Data set on sheets that contain tantalum, with mean nearest-neighbour distance and work function

For 6 sheets that contain tantalum, mean nearest-neighbour distance and work function were calculated with r2SCAN+D3(BJ)-ATM in the unnamed plane-wave code and are given in the table.

| crystal | form | mean nearest-neighbour distance (Å) | work function (eV) |
|---|---|---|---|
| Ta5Te2 | 2 layers | 2.87 | 3.80 |
| HfTaSe4 | 2 layers | 2.61 | 4.90 |
| TaNbSb2S8 | single layer | 2.49 | 5.59 |
| TaSnS4 | single layer | 2.49 | 5.59 |
| TaS2 | single layer | 2.47 | 6.06 |
| TaWS4 | 2 layers | 2.42 | 6.01 |

The work function ranged from 3.80 eV for Ta5Te2 to 6.06 eV for TaS2. Where the work function was larger, the mean nearest-neighbour distance was mostly smaller. The comparison of TaS2 with TaWS4 ran the other way. With 6.06 eV against 6.01 eV, TaS2 had the larger work function, yet its mean nearest-neighbour distance of 2.47 Å was larger than the 2.42 Å of TaWS4.